Crystals of space group P4/mmm that contain ruthenium compared by net spin moment per atom and density of states near the Fermi level

The table lists the net spin moment per atom and density of states near the Fermi level of 8 crystals of space group P4/mmm that contain ruthenium, all calculated with SCAN in VASP 6.6.1. All structures had been relaxed with PBE before the properties were calculated with a different method.

| crystal | net moment per atom (μB) | DOS within 0.2 eV of the Fermi level (states/eV per atom) |
|---|---|---|
| Sr2RuSnO6 | 0.20 | 0.19 |
| Ba2TaRuO6 | 0.00 | 0.45 |
| AlRuBi2O6 | 0.00 | 0.47 |
| Ba2NbRuO6 | 0.00 | 0.47 |
| NbRuPb2O6 | 0.00 | 0.48 |
| Co2NiRu | 1.40 | 0.83 |
| Fe2PtRu | 2.14 | 0.97 |
| Fe2NiRu | 2.01 | 1.07 |

Among the crystals, 5 contain oxygen. Their net spin moment per atom averages 0.04 μB, while that of the others averages 1.85 μB. Crystals with a higher density of states near the Fermi level tend to have a larger net spin moment per atom as well. AlRuBi2O6 and Sr2RuSnO6 provide a counterexample. The density of states near the Fermi level of AlRuBi2O6 is higher (0.47 states/eV per atom against 0.19 states/eV per atom), but the net spin moment per atom of AlRuBi2O6 is smaller (0.00 μB against 0.20 μB).